Values of density of states near the Fermi level and work function for 15 films with (0001) faces. They were calculated in VASP 6.6.1 with PBEsol. Structures were relaxed with PBE before these calculations.

<table>
<tr><th>crystal</th><th>crystal structure</th><th>film</th><th>DOS within 0.2 eV of the Fermi level (states/eV per atom)</th><th>work function (eV)</th></tr>
<tr><td>Nb2Mn(0001)</td><td>–</td><td>11 Å, Nb at the surface</td><td>1.030</td><td>3.506</td></tr>
<tr><td>Ti3Se4(0001)</td><td>P6_3/m</td><td>8.9 Å</td><td>0.850</td><td>4.540</td></tr>
<tr><td>HfSn2(0001)</td><td>P6_222</td><td>5.1 Å</td><td>0.902</td><td>3.946</td></tr>
<tr><td>Li2AuP(0001)</td><td>P6_3/mmc</td><td>7.8 Å</td><td>0.089</td><td>1.909</td></tr>
<tr><td>Co3Mo(0001)</td><td>P6_3/mmc</td><td>8.2 Å</td><td>1.150</td><td>5.134</td></tr>
<tr><td>Fe3Ni2(0001)</td><td>R-3m</td><td>8.2 Å</td><td>1.436</td><td>3.878</td></tr>
<tr><td>ScHf3(0001)</td><td>–</td><td>10 Å, Hf at the surface</td><td>1.323</td><td>4.241</td></tr>
<tr><td>Fe3Co2(0001)</td><td>–</td><td>8 Å, Co at the surface</td><td>0.871</td><td>4.399</td></tr>
<tr><td>Cu3Sn(0001)</td><td>P6_3/mmc</td><td>4.3 Å</td><td>0.494</td><td>4.455</td></tr>
<tr><td>GeSn(0001)</td><td>P-6m2</td><td>7.2 Å, H-capped</td><td>0.026</td><td>4.515</td></tr>
<tr><td>CuS(0001)</td><td>P6_3/mmc</td><td>13.7 Å</td><td>0.238</td><td>3.843</td></tr>
<tr><td>NbGe2(0001)</td><td>P6_222</td><td>9.1 Å</td><td>0.876</td><td>4.309</td></tr>
<tr><td>ZrNb3Mn2(0001)</td><td>–</td><td>11 Å, Zr at the surface</td><td>1.037</td><td>2.801</td></tr>
<tr><td>ZnPd3(0001)</td><td>P6_3/mmc</td><td>9.0 Å</td><td>1.078</td><td>4.990</td></tr>
<tr><td>TiW4(0001)</td><td>R-3m</td><td>4.6 Å</td><td>1.342</td><td>3.911</td></tr>
</table>

For density of states near the Fermi level, the top value is 1.436 states/eV per atom, for Fe3Ni2(0001). The bottom value is 0.026 states/eV per atom, for GeSn(0001). There is no clear link between density of states near the Fermi level and work function here. Crystals that contain tin number 3. On average their density of states near the Fermi level is 0.474 states/eV per atom. For the remaining crystals it is 0.943 states/eV per atom.